# Ionisation energy, band gap and electron affinity of films that contain gold

Calculated values only: ionisation energy, band gap and electron affinity of 6 films that contain gold, obtained with CP2K 2026.2 at the PBE level.

| crystal | crystal structure | film | ionisation energy (eV) | band gap (eV) | electron affinity (eV) |
|---|---|---|---|---|---|
| KNa2AuO2(001) | Pnnm | 5.9 Å | 3.162 | 0.9 | 2.302 |
| CrAuS2(11-20) | R-3m | 7.1 Å | 5.321 | 0.4 | 4.959 |
| InAuTe2(11-20) | R3m | 6.9 Å | 4.732 | 0.4 | 4.321 |
| GaAuAsP(11-20) | R3m | 5.8 Å | 5.055 | 0.3 | 4.780 |
| Cd2AgAuSb2(11-20) | R3m | 4.7 Å | 4.892 | 1.3 | 3.584 |
| CsRbAu2Se2(010) | Amm2 | 10.8 Å | 4.016 | 1.5 | 2.534 |

The electron affinity mostly follows the ionisation energy: the higher the one, the larger the other, with some exceptions. Cd2AgAuSb2(11-20) and InAuTe2(11-20) go against this: Cd2AgAuSb2(11-20) has the higher ionisation energy (4.892 eV against 4.732 eV), yet its electron affinity is smaller, 3.584 eV against 4.321 eV. At 4.959 eV, the electron affinity of CrAuS2(11-20) is the largest in the set, while KNa2AuO2(001) sits at the bottom with 2.302 eV.